**Sheets that contain zirconium: electron affinity, ionisation energy and minimum direct gap**

6 sheets that contain zirconium were calculated with LDA in PySCF. The table gives their electron affinity, ionisation energy and minimum direct gap. Before the calculations, each structure was relaxed using PBE+D3(BJ).

| crystal | form | electron affinity (eV) | ionisation energy (eV) | minimum direct gap (eV) |
|---|---|---|---|---|
| ZrHfSe4 | single layer | 5.4 | 5.729 | 0.4 |
| ZrSe2 | 2 layers | 5.5 | 5.694 | 1.0 |
| ZrSeS | parallel, S over Zr | 5.6 | 5.955 | 1.1 |
| ZrNCl | 2 layers | 5.2 | 6.988 | 2.1 |
| ZrS2 | parallel, S over S | 5.9 | 6.729 | 1.5 |
| ZrBrN | parallel, Br over Zr | 5.0 | 6.490 | 2.0 |

The minimum direct gap and the ionisation energy tend to increase together across the table. The trend breaks for ZrSe2 and ZrHfSe4. Although the minimum direct gap of ZrSe2 is larger, at 1.0 eV against 0.4 eV, its ionisation energy of 5.694 eV is lower than the 5.729 eV of ZrHfSe4. The ionisation energy is highest for ZrNCl at 6.988 eV and lowest for ZrSe2 at 5.694 eV.